### Density of states near the Fermi level and maximum zone-centre phonon frequency without LO shift for crystals of two elements

Below are 10 crystals of two elements with their density of states near the Fermi level and maximum zone-centre phonon frequency without LO shift. All values come from LDA calculations run in the unnamed code.

```
crystal     structure  DOS within 0.2 eV of the Fermi level (states/eV per atom)  max. phonon at Γ, no LO shift (cm⁻¹)
In2O            Pn-3m                                                        0.5                                333.68
Zn2Ge    antifluorite                                                        0.2                                174.19
Ru3Ge        P6_3/mmc                                                        1.4                                264.58
LiZn           P4/mmm                                                        0.3                                374.58
KAu5           P6/mmm                                                        0.2                                184.94
TaRe             Cmmm                                                        0.5                                211.22
WSi2           P6/mmm                                                        0.4                                388.61
TaSe2        P6_3/mmc                                                        0.8                                265.09
NiPt2        fluorite                                                        1.7                                288.85
NiPt        CsCl type                                                        1.6                                224.33
```

Knowing the density of states near the Fermi level of a crystal in this table says little about its maximum zone-centre phonon frequency without LO shift.